For 13 crystals of space group F-43m, the volume per atom, effective electron mass and minimum direct gap below were calculated with r2SCAN in VASP.

```
crystal     volume per atom (Å³)  electron mass (mₑ)  minimum direct gap (eV)
CsKNaYCl6                   30.2                1.50                     5.67
AlGa6InSb8                  29.7                0.03                     0.36
RbKInAgCl6                  28.0                0.30                     1.52
K2InBO4                     15.9                0.41                     2.69
BaNaHfBiO6                  14.2                0.36                     1.98
NaLaZrHfO6                  13.8                2.85                     3.26
KBaNbSnO6                   13.5                0.37                     3.81
BaSrZrTiO6                  13.4                0.65                     2.86
BaNaTiBiO6                  13.3                0.35                     1.18
LaScTiSnO6                  12.7                0.95                     2.85
Hf5SiN8                     12.3                0.31                     1.58
MgGa2N2F2                   12.0                0.21                     0.63
LaTiAlPbO6                  11.5                1.51                     3.08
```

Sorting by volume per atom does not sort the crystals by effective electron mass in any clear way. With almost equal volume per atom, 30.2 Å³ for CsKNaYCl6 and 29.7 Å³ for AlGa6InSb8, the two still differ clearly in effective electron mass, 1.50 mₑ against 0.03 mₑ.